For 16 crystals that contain magnesium, the shear modulus and elastic constant C44 were obtained from PET-MAD-S 1.6 calculations carried out in UPET 0.3.1, and the results are compiled below.

```
crystal               shear modulus (GPa)  C44 (GPa)
K2Mg2SbP (P3m1)                     12.29          6
MgZn3C4N8 (R-3m)                    38.91         19
MgZnSe2 (R-3m)                      31.67         30
MgZn2AsP (P3m1)                     31.85         21
Mg4TeS3 (P3m1)                      18.60         18
K2MgI4 (I4/mmm)                      6.76          5
MgRh (CsCl type)                    69.23         78
MgCd4Te3Se2 (I-4m2)                 13.77         20
MgAu (CsCl type)                    29.06         52
Mg4PbS5 (I4/mmm)                    43.67         40
Mg5Cd3S8 (P3m1)                     18.29         16
Mg2Si (antifluorite)                49.34         48
MgZnSe2 (P-6m2)                     20.32         28
MgZrInIr (F-43m)                    50.24         77
MgGa2As2 (R-3m)                     35.90         32
LuMg (CsCl type)                    29.56         44
```

Crystals with a higher elastic constant C44 tend to show a higher shear modulus as well. This tendency is not followed by MgAu and MgZn3C4N8. Although the elastic constant C44 of MgAu is higher (52 GPa against 19 GPa), its shear modulus of 29.06 GPa is lower than the 38.91 GPa of MgZn3C4N8. Among the crystals listed, MgRh exhibits the highest shear modulus, at 69.23 GPa, while K2MgI4 exhibits the lowest, at 6.76 GPa.